Calculated lattice parameter a, density and Debye temperature of crystals with the zinc-blende structure

For 10 crystals with the zinc-blende structure, the table gives the lattice parameter a, density and Debye temperature as obtained from PET-OMAD-S calculations carried out with UPET 0.3.1.

| crystal | a (Å) | density (g/cm³) | elastic Debye temperature (K) |
|---|---|---|---|
| HfN | 4.8627 | 11.12 | 355 |
| HgTe | 6.5212 | 7.86 | 109 |
| InN | 4.9907 | 6.88 | 366 |
| ZnSe | 5.6351 | 5.36 | 270 |
| BaO | 5.9013 | 4.96 | 90 |
| AlSb | 6.1553 | 4.24 | 282 |
| AlAs | 5.6795 | 3.69 | 367 |
| AlN | 4.3788 | 3.24 | 898 |
| BeO | 3.8024 | 3.02 | 1189 |
| AlP | 5.4707 | 2.35 | 518 |

- Of the crystals listed, HfN has the highest density, 11.12 g/cm³, and AlP the lowest, 2.35 g/cm³.
- Crystals with a higher Debye temperature tend to have a lower density, although the trend is not without exceptions.
- The trend does not hold for HfN and BaO. With 355 K, HfN has the higher Debye temperature (against 90 K for BaO), but its density is higher: 11.12 g/cm³ against 4.96 g/cm³.
- The mean density is 3.38 g/cm³ for the 4 crystals that contain aluminium and 6.53 g/cm³ for all other crystals in the table.
- The series AlN 3.24 g/cm³, AlP 2.35 g/cm³, AlAs 3.69 g/cm³, AlSb 4.24 g/cm³ replaces a single element by the next one down its group, yet the density does not move steadily up or down.